The numbers below are calculated, not measured. They give density and formation energy for 14 crystals that contain silicon, from PBE runs in Quantum ESPRESSO. I didn't calculate the mean atomic mass. It's taken from the formula of each crystal. These calculations do not show whether all of these crystals can be made. Some exist only on paper.

```
crystal               density (g/cm³)  mean atomic mass (u)  formation energy (eV/atom)
HfSiO4 (P-3m1)                    3.3                 45.10                      −2.898
SiGeC2O8 (P1)                     2.8                 21.06                      −1.466
Mg3ZnSi4N8 (P1)                   3.5                 22.67                      −1.083
Ti2SiC (P2_1/m)                   4.3                 33.96                      −0.728
YIr2ReSi2 (Cmmm)                 12.0                119.29                      −0.653
Pt2SiGe (P2_1/c)                 12.7                122.72                      −0.568
HfTaSi4 (F222)                    8.5                 78.63                      −0.479
YVSi2 (Pmc2_1)                    4.7                 49.00                      −0.402
V12GaSi3 (Fm-3)                   6.0                 47.83                      −0.395
Co3RuSi8 (Pm-3m)                  5.2                 41.88                      −0.384
CaSi2 (I4_1/amd)                  2.6                 32.08                      −0.365
Ni2RuSi6 (P-3m1)                  5.1                 43.00                      −0.337
VRuSi (half-Heusler)              6.4                 60.03                      −0.250
CdCo2Si (P4/mmm)                  8.4                 64.59                      −0.170
```

Density and mean atomic mass tend to go together. Where the density is higher, the mean atomic mass is usually higher too. The trend breaks for Ti2SiC and HfSiO4. Their densities are 4.3 g/cm³ and 3.3 g/cm³, their mean atomic masses 33.96 u and 45.10 u. So Ti2SiC has the higher density but a lower mean atomic mass. Volume per atom explains why HfSiO4 is the less dense one. It is 22.80 Å³ for HfSiO4 and 13.00 Å³ for Ti2SiC. This outweighs the heavier atoms of HfSiO4. The highest density in the table belongs to Pt2SiGe (12.7 g/cm³). The lowest belongs to CaSi2 (2.6 g/cm³).